# Platinum-doped crystals: distance to the site's neighbours and substitution energy

The table lists the distance to the site's neighbours and substitution energy of 15 platinum-doped crystals, calculated with HSE06 in the unnamed plane-wave code.

| crystal | crystal structure | defect | mean distance to neighbours (Å) | substitution energy (eV) |
|---|---|---|---|---|
| TiAu | P4/nmm | Pt-doped, cell of 32 atoms | 2.97 | −0.91 |
| Ta3Au | Pm-3n | Pt-doped, cell of 32 atoms | 2.89 | −1.88 |
| AuSn | NiAs type | Pt-doped, cell of 32 atoms | 2.79 | −1.04 |
| IrSn2 | fluorite | Pt-doped, cell of 24 atoms | 2.78 | −0.69 |
| CuSn | NiAs type | Pt-doped, cell of 32 atoms | 2.69 | −1.51 |
| Ga5Ni | I4/mcm | Pt-doped, cell of 24 atoms | 2.65 | −1.06 |
| Ta2Si | I4/mcm | Pt-doped, cell of 24 atoms | 2.64 | 0.28 |
| AlPd | CsCl type | Pt-doped, cell of 32 atoms | 2.64 | −0.22 |
| MoP2 | Cmc2_1 | Pt-doped, cell of 36 atoms | 2.54 | 2.33 |
| ZnS | wurtzite | Pt-doped, cell of 36 atoms | 2.40 | 3.12 |
| CdSiP2 | I-42d | Pt-doped, cell of 40 atoms | 2.36 | 0.28 |
| CoSi2 | fluorite | Pt-doped, cell of 24 atoms | 2.36 | 1.05 |
| Ge3N4 | P6_3/m | Pt-doped, cell of 28 atoms | 2.00 | 5.39 |
| GeO2 | P4_2/mnm | Pt-doped, cell of 24 atoms | 1.97 | 3.61 |
| SiO2 | P4_2/mnm | Pt-doped, cell of 48 atoms | 1.93 | 7.72 |

Among the crystals listed, Pt-doped SiO2 has the highest substitution energy (7.72 eV) and Pt-doped Ta3Au the lowest (−1.88 eV). Crystals with a larger distance to the site's neighbours tend to have a lower substitution energy. Pt-doped TiAu and Pt-doped CuSn run against this tendency. The distance to the site's neighbours of Pt-doped TiAu is larger (2.97 Å against 2.69 Å), yet its substitution energy is higher (−0.91 eV against −1.51 eV). The 3 crystals that contain gold have a mean substitution energy of −1.28 eV, compared with 1.69 eV for the rest.

Defect energies are stated for neutral defects, with atoms exchanged with the pure elements.